We begin with a table of 7 point defects in crystals that contain oxygen. It shows the maximum gap near the Fermi level, change in volume per atom and maximum atomic spin moment of each crystal, calculated in the unnamed code with PBEsol.

```
crystal,crystal structure,defect,max. gap near the Fermi level (eV),change in volume (%),max. spin moment of an atom (μB)
YAl3B4O12,R32,"Zn-doped, cell of 40 atoms",5.1,2.04,0.1
ScVO4,I4_1/amd,"Ti-doped, cell of 48 atoms",2.6,0.79,0.1
SiO2,P3_221,"Be-doped, cell of 27 atoms",5.0,2.68,0.4
AlInO3,R32,"N-doped, cell of 40 atoms",1.5,0.49,0.5
Ta2O5,Cmmm,8.33% Mo,1.7,-0.15,0.5
LiNbO3,R3c,"Ir-doped, cell of 40 atoms",1.4,-0.96,0.9
NiO,R-3m,"Cu-doped, cell of 28 atoms",0.3,0.31,1.3
```

Among these crystals, the maximum gap near the Fermi level is largest for Zn-doped YAl3B4O12 and smallest for Cu-doped NiO, with values of 5.1 eV and 0.3 eV respectively. There is a general tendency for the maximum atomic spin moment to be smaller where the maximum gap near the Fermi level is larger. The tendency does not hold for every pair. Compare Be-doped SiO2 and Ti-doped ScVO4: Be-doped SiO2 has the larger maximum gap near the Fermi level (5.0 eV against 2.6 eV), while its maximum atomic spin moment is larger (0.4 μB against 0.1 μB).